Computed band gaps of crystals of space group P2_1/c

The table below covers 12 crystals of space group P2_1/c. Its columns give the band gaps. None of these values was measured. They come from PBEsol calculations in the unnamed code. The mean atomic mass is not a calculated result. It follows from the formula.

| crystal | mean atomic mass (u) | band gap (eV) |
|---|---|---|
| TiO2 | 26.62 | 2.2 |
| H3CF | 6.81 | 6.9 |
| FeTeAs | 86.12 | 0.6 |
| Ca3WO6 | 40.01 | 3.2 |
| ScOF | 26.65 | 4.6 |
| AgF2 | 48.62 | 0.0 |
| Se | 78.97 | 1.1 |
| FeRuS4 | 47.53 | 0.3 |
| GeSe2 | 76.86 | 0.0 |
| CoP2 | 40.29 | 0.5 |
| MgH8C2S2N2O4 | 11.19 | 4.4 |
| ZrO2 | 41.07 | 3.6 |

The band gap and the mean atomic mass mostly move in opposite directions here. Where the band gap is larger, the mean atomic mass is usually lower. Compare FeTeAs with AgF2. The band gap is 0.6 eV for FeTeAs and 0.0 eV for AgF2. By the tendency, you would expect the opposite of what we find: the mean atomic mass of FeTeAs is higher, 86.12 u against 48.62 u.

The same happens with Se and FeRuS4. Se has a larger band gap than FeRuS4 (1.1 eV vs. 0.3 eV). But the mean atomic mass of Se is higher: 78.97 u vs. 47.53 u. The mean band gap is 3.6 eV for the 5 crystals that contain oxygen. It is 1.3 eV for all the others.